Table of crystals of space group C2 that contain sulfur with minimum direct gaps

The table holds 10 crystals of space group C2 that contain sulfur. It lists their minimum direct gaps. VASP was used to compute these with HSE06. A separate relaxation with r2SCAN gave the crystal structures. The column for mean atomic mass needs no calculation. It follows directly from the formula.

| crystal | minimum direct gap (eV) | mean atomic mass (u) |
|---|---|---|
| Mg4Hg2Te4SeS | 1.7 | 93.32 |
| Al2Au2SeS3 | 3.2 | 77.88 |
| TiSn3Se2S6 | 0.9 | 62.86 |
| Na2Al2SeS3 | 4.5 | 34.39 |
| Al2Cu2TeS3 | 2.4 | 50.60 |
| AlGaCu2Se2S2 | 2.2 | 55.73 |
| Cu2B2SeS3 | 2.6 | 40.48 |
| Zn4Hg2Te4SeS | 1.1 | 107.01 |
| Al2Ag2SeS3 | 2.9 | 55.61 |
| Cd4Hg2Te4SeS | 0.8 | 122.69 |

Crystals with a higher mean atomic mass mostly have a smaller minimum direct gap. This is a tendency, not a strict rule. Al2Au2SeS3 and Al2Cu2TeS3 go against this tendency. Al2Au2SeS3 has the higher mean atomic mass, 77.88 u against 50.60 u. Yet its minimum direct gap is larger, 3.2 eV against 2.4 eV. Of all crystals here, Na2Al2SeS3 has the largest minimum direct gap. Its value is 4.5 eV. The smallest minimum direct gap is that of Cd4Hg2Te4SeS, at 0.8 eV.